# Computed minimum direct gap, effective electron mass and effective hole mass of crystals that contain lithium

We calculated the minimum direct gap, effective electron mass and effective hole mass of 14 crystals that contain lithium with mBJ, using VASP 6.6.1, and collected the results in the table below. We took structures that had already been relaxed with PBEsol. The mean atomic mass in the table comes straight from the formula, not from the calculations.

| crystal | minimum direct gap (eV) | electron mass (mₑ) | mean atomic mass (u) | hole mass (mₑ) |
|---|---|---|---|---|
| SrLi2SiO4 (P3_121) | 7.4 | 0.704 | 24.2 | 4.2 |
| LiAlO2 (P4_12_12) | 6.9 | 0.556 | 16.5 | 3.1 |
| LiInH2F2 (R3m) | 5.4 | 0.742 | 27.0 | 1.3 |
| Li2S (Pnma) | 5.4 | 0.903 | 15.3 | 0.9 |
| LiGeNO (Pca2_1) | 5.0 | 0.499 | 27.4 | 1.1 |
| LiTaNbHO6 (R3) | 4.1 | 1.957 | 37.8 | 2.0 |
| LiZnPS4 (I-4) | 4.0 | 1.351 | 33.1 | 1.2 |
| LiInO2 (P4_12_12) | 3.6 | 0.491 | 38.4 | 1.8 |
| LiZnPSe4 (I-4) | 2.6 | 1.105 | 59.9 | 0.9 |
| LiBiO3 (R-3) | 2.5 | 0.548 | 52.8 | 2.9 |
| LiBeP (P4/nmm) | 2.2 | 0.351 | 15.6 | 0.4 |
| K3LiGe4 (Pnma) | 1.8 | 0.986 | 51.8 | 1.6 |
| LiAu7O4 (C2/m) | 0.8 | 1.170 | 120.8 | 0.4 |
| LiInTe2 (R3m) | 0.7 | 0.149 | 94.2 | 0.5 |

Broadly speaking, the crystals whose minimum direct gap is larger are the ones whose mean atomic mass is lower. The trend does not hold for LiTaNbHO6 and LiBeP. The minimum direct gap is 4.1 eV for LiTaNbHO6 and 2.2 eV for LiBeP, while the mean atomic mass is 37.8 u for LiTaNbHO6, which is higher than the 15.6 u of LiBeP. A further exception shows up for SrLi2SiO4 and Li2S. With 7.4 eV against 5.4 eV, SrLi2SiO4 has the larger minimum direct gap of the two, while its mean atomic mass (24.2 u) is higher than that of Li2S (15.3 u). The largest minimum direct gap in the table belongs to SrLi2SiO4 (7.4 eV), and the smallest to LiInTe2 (0.7 eV).